Here we collect 15 crystals of space group R-3m and list their mean nearest-neighbour distance and Fermi velocity. All values were calculated with PW91, using VASP.

```
crystal  mean nearest-neighbour distance (Å)  mean Fermi velocity (×10⁵ m/s)
IrMo                                  2.7669                             6.1
AlMo                                  2.7853                             5.6
CoPd                                  2.6491                             3.3
Y2C                                   2.4781                             2.2
HfWC2                                 2.2313                             6.0
AgMo                                  2.7735                             5.8
Sr2N                                  2.6125                             4.6
FePd                                  2.6819                             3.7
NbMo                                  2.7492                             5.7
CoRh                                  2.6079                             3.5
TaNbC2                                2.2411                             7.1
LaCo2Si                               2.4826                             2.5
NiMo                                  2.6760                             4.0
ZrMoN2                                2.2308                             4.7
NiPd                                  2.6306                             2.8
```

The largest mean nearest-neighbour distance in the table belongs to AlMo, at 2.7853 Å, and the smallest to ZrMoN2, at 2.2308 Å. For this set of crystals, Fermi velocity and mean nearest-neighbour distance appear to be unrelated.